Crystals of the CsCl type: lattice parameter a and shear modulus

Calculated values of lattice parameter a and shear modulus are given below for 9 crystals of the CsCl type. All were obtained with LDA using VASP.

```
crystal  a (Å)  shear modulus (GPa)
VMo      3.016                   82
BeAu     2.909                   56
TiZn     3.067                   60
CdAg     3.270                   22
AuPt     3.159                   36
CuPd     2.935                   56
CuRu     2.894                   81
ScCd     3.441                   38
CsCl     3.975                   14
```

The highest shear modulus in the table is found for VMo (82 GPa), the lowest for CsCl (14 GPa). Where the lattice parameter a is larger, the shear modulus is, as a rule, lower. This tendency is not followed by VMo and BeAu. Although VMo has the larger lattice parameter a (3.016 Å against 2.909 Å), its shear modulus is higher (82 GPa against 56 GPa).